Crystals that contain phosphorus and their calculated Young's modulus and band gap

For each of 7 crystals that contain phosphorus, the workflow calculated the Young's modulus and band gap with RPBE, using GPAW. The results are collected in the following table.

\begin{tabular}{lrrr}
\hline
crystal & structure & Young's modulus (GPa) & band gap (eV) \\
\hline
GaP & rock salt & 80 & 0.00 \\
Al3As2P & P3m1 & 104 & 1.54 \\
LaP & rock salt & 106 & 0.00 \\
Al2AsP & R3m & 107 & 1.53 \\
GaP & R-3m & 112 & 0.89 \\
GaP & Pa-3 & 120 & 0.19 \\
AlP & rock salt & 131 & 0.00 \\
\hline
\end{tabular}

In this table, Young's modulus and band gap show no clear relation to each other. A similar Young's modulus, 104 GPa for Al3As2P and 106 GPa for LaP, does not lead to a similar band gap here: the values are 1.54 eV and 0.00 eV.